Computed band gap, electron affinity and ionisation energy of films that contain antimony

Using CP2K with PBE, we calculated the band gap, electron affinity and ionisation energy of 7 films that contain antimony. Here are the numbers. Before these calculations, all structures were relaxed with r2SCAN.

```
crystal	crystal structure	film	band gap (eV)	electron affinity (eV)	ionisation energy (eV)
Al3Ga3Sb2As4(010)	Cm	18.8 Å	0.6	4.08	4.7
GaInSb2(11-20)	R3m	9.1 Å	0.7	3.90	4.6
AlGa2Sb3(11-20)	P3m1	8.8 Å	0.7	3.95	4.7
GaIn2Sb2As(11-20)	P3m1	8.8 Å	0.8	3.87	4.6
Al3SbAs2(11-20)	P3m1	8.3 Å	1.0	4.03	5.0
CaMg2Sb2(10-11)	P-3m1	10.6 Å	1.1	3.85	5.0
AlGa2InSb4(11-20)	R3m	4.4 Å	1.2	3.70	4.9
```

Broadly speaking, the crystals whose band gap is larger are the ones whose electron affinity is smaller. The trend does not hold for Al3SbAs2(11-20) and GaInSb2(11-20). The band gap is 1.0 eV for Al3SbAs2(11-20) and 0.7 eV for GaInSb2(11-20), while the electron affinity is 4.03 eV for Al3SbAs2(11-20), which is larger than the 3.90 eV of GaInSb2(11-20). The 3 crystals that contain indium have a mean electron affinity of 3.82 eV, compared with 3.98 eV for the others. The largest electron affinity in the table belongs to Al3Ga3Sb2As4(010) (4.08 eV), and the smallest to AlGa2InSb4(11-20) (3.70 eV).